Computed volume per atom and density of states near the Fermi level across crystals of space group I4/mmm

For this table we calculated the volume per atom and density of states near the Fermi level of 9 crystals of space group I4/mmm, using PBE as implemented in the unnamed plane-wave code. Unlike the other columns, the mean atomic mass is worked out from the formula alone.

| crystal | volume per atom (Å³) | DOS within 0.2 eV of the Fermi level (states/eV per atom) | mean atomic mass (u) |
|---|---|---|---|
| TiPt8 | 15.49 | 1.0 | 179 |
| Zr2Cd | 22.41 | 0.9 | 98 |
| PtRu2 | 14.40 | 0.9 | 132 |
| Hf2Cd | 22.00 | 0.7 | 156 |
| Ti2Cd | 18.49 | 0.7 | 69 |
| CaPd2P2 | 16.97 | 0.4 | 63 |
| InAu2Sb2 | 26.74 | 0.4 | 150 |
| Ge2BC2 | 12.51 | 0.2 | 36 |
| Ga2BC2 | 11.24 | 0.1 | 35 |

On the whole, mean atomic mass and density of states near the Fermi level rise together here: a higher mean atomic mass usually comes with a higher density of states near the Fermi level. One exception is Hf2Cd. Its mean atomic mass is higher than that of Zr2Cd (156 u against 98 u), yet its density of states near the Fermi level is lower (0.7 states/eV per atom against 0.9 states/eV per atom). InAu2Sb2 and Ti2Cd form another exception. The mean atomic mass of InAu2Sb2 is 150 u and that of Ti2Cd is 69 u, so InAu2Sb2 has the higher mean atomic mass of the two. Its density of states near the Fermi level, however, is lower: 0.4 states/eV per atom for InAu2Sb2 against 0.7 states/eV per atom for Ti2Cd. Along Ti2Cd 0.7 states/eV per atom, Zr2Cd 0.9 states/eV per atom, Hf2Cd 0.7 states/eV per atom, where one element descends its group, the density of states near the Fermi level changes direction rather than moving steadily. Of all entries, Ga2BC2 has the lowest density of states near the Fermi level and TiPt8 the highest, at 0.1 states/eV per atom and 1.0 states/eV per atom respectively.